### Table: effective electron mass and lattice parameter a of crystals of space group P4/mmm that contain fluorine

This table collects calculated effective electron mass and lattice parameter a for 6 crystals of space group P4/mmm that contain fluorine. The calculations used PBE+D3(BJ) and were carried out in Quantum ESPRESSO.

\begin{tabular}{lrr}
\hline
crystal & electron mass (mₑ) & a (Å) \\
\hline
SrLi4Se2F2 & 0.53 & 4.0706 \\
Na4SrS2F2 & 0.49 & 4.2360 \\
K4SrSe2F2 & 0.44 & 4.6951 \\
Na4SrSe2F2 & 0.42 & 4.3545 \\
Rb4SrSe2F2 & 0.40 & 4.8788 \\
Na4SrTe2F2 & 0.37 & 4.5601 \\
\hline
\end{tabular}

The largest and smallest values of lattice parameter a are found for Rb4SrSe2F2 (4.8788 Å) and SrLi4Se2F2 (4.0706 Å) respectively. Ranked by effective electron mass, the crystals largely fall in the reverse order in lattice parameter a, but the match is not exact. The tendency does not hold for K4SrSe2F2 and Na4SrSe2F2. Although K4SrSe2F2 has a larger effective electron mass (0.44 mₑ against 0.42 mₑ), its lattice parameter a is larger (4.6951 Å against 4.3545 Å). The lattice parameter a increases monotonically along the group series Na4SrSe2F2 4.3545 Å, K4SrSe2F2 4.6951 Å, Rb4SrSe2F2 4.8788 Å.